Films with (10-10) faces and their mean nearest-neighbour distance and surface energy

Here we look at 19 films with (10-10) faces. For each one, MACE-MPA-0 calculations in MACE 0.3.16 gave the mean nearest-neighbour distance and surface energy shown in the table.

| crystal | crystal structure | film | mean nearest-neighbour distance (Å) | surface energy (J/m²) |
|---|---|---|---|---|
| Mo3P2C(10-10) | R32 | 7.8 Å | 2.2268 | 2.07 |
| MnBi(10-10) | NiAs type | 3.7 Å | 2.8508 | 0.62 |
| VPtSi(10-10) | P6_3/mmc | 10.9 Å | 2.4182 | 1.62 |
| MgZnO2(10-10) | R-3m | 5.2 Å | 1.9521 | 1.44 |
| NiRu(10-10) | R-3m | 4.5 Å | 2.4650 | 2.24 |
| NbReSi(10-10) | P-62m | 17.9 Å | 2.5267 | 2.60 |
| Cr2AlC(10-10) | P6_3/mmc | 4.9 Å | 2.1163 | 2.70 |
| AlCu(10-10) | R-3m | 5.6 Å | 2.5040 | 1.03 |
| PbSnS2(10-10) | R-3m | 4.8 Å | 2.6365 | 0.18 |
| NiPdSi(10-10) | P-62m | 5.3 Å | 2.3366 | 1.65 |
| AlN(10-10) | P6_3/mmc | 8.6 Å | 1.8810 | 1.70 |
| HfSi(10-10) | NiAs type | 15.9 Å | 2.6829 | 1.38 |
| ZrTa2C3(10-10) | P-3m1 | 5.5 Å | 2.0550 | 3.42 |
| Al2Co(10-10) | P-3m1 | 4.8 Å | 2.4960 | 1.26 |
| TaVC2(10-10) | R-3m | 5.3 Å | 1.9920 | 2.81 |
| CoPd(10-10) | NiAs type | 9.2 Å | 2.5277 | 1.47 |
| Mg2ZnO3(10-10) | P-3m1 | 7.8 Å | 1.9837 | 2.30 |
| NbN(10-10) | NiAs type | 7.6 Å | 2.1749 | 1.74 |
| SmTe(10-10) | NiAs type | 7.6 Å | 3.1178 | 0.50 |

As a rule, the higher the surface energy, the smaller the mean nearest-neighbour distance, though not without exceptions. An exception is NbReSi(10-10): its surface energy is higher than that of MgZnO2(10-10) (2.60 J/m² against 1.44 J/m²), yet its mean nearest-neighbour distance is larger (2.5267 Å against 1.9521 Å). Averaged over the 4 crystals that contain carbon, the surface energy is 2.75 J/m². The remaining crystals average 1.45 J/m². ZrTa2C3(10-10) has the highest surface energy, 3.42 J/m², and PbSnS2(10-10) the lowest, 0.18 J/m².